### Crystals that contain lanthanum and their density and volume per atom

The table holds calculated density and volume per atom. It covers 8 crystals that contain lanthanum. The calculations used PET-MAD-S 1.6 in UPET. Unlike the other columns, the mean atomic mass follows from the formula.

| crystal | density (g/cm³) | volume per atom (Å³) | mean atomic mass (u) |
|---|---|---|---|
| SrLa (CsCl type) | 4.476 | 42.0 | 113.27 |
| La4MgIn3Ag8 (Pm-3m) | 7.929 | 23.4 | 111.71 |
| KLaAs (Imm2) | 4.546 | 30.8 | 84.31 |
| LaPd2Si2 (I4/mmm) | 7.453 | 18.2 | 81.58 |
| LaFe2Si2 (I4/mmm) | 6.181 | 16.5 | 61.35 |
| La3YO6 (P3m1) | 6.396 | 15.6 | 60.16 |
| LaGaO3 (Imma) | 7.245 | 11.8 | 51.33 |
| RbLaZr2O6 (Amm2) | 5.812 | 14.4 | 50.28 |

Of all entries, SrLa has the largest volume per atom: 42.0 Å³. At the other end is LaGaO3, with 11.8 Å³. There is a positive tendency. Where the mean atomic mass is higher, the volume per atom is mostly larger too. Not every pair fits. For La4MgIn3Ag8 the mean atomic mass is 111.71 u and the volume per atom is 23.4 Å³. For KLaAs they are 84.31 u and 30.8 Å³. The volume per atom of La4MgIn3Ag8 is smaller, although its mean atomic mass is higher. A close mean atomic mass does not imply a close volume per atom. For SrLa the values are 113.27 u and 42.0 Å³. For La4MgIn3Ag8 they are 111.71 u and 23.4 Å³. The mean volume per atom is 13.9 Å³ for the 3 crystals that contain oxygen, and 26.2 Å³ for the rest.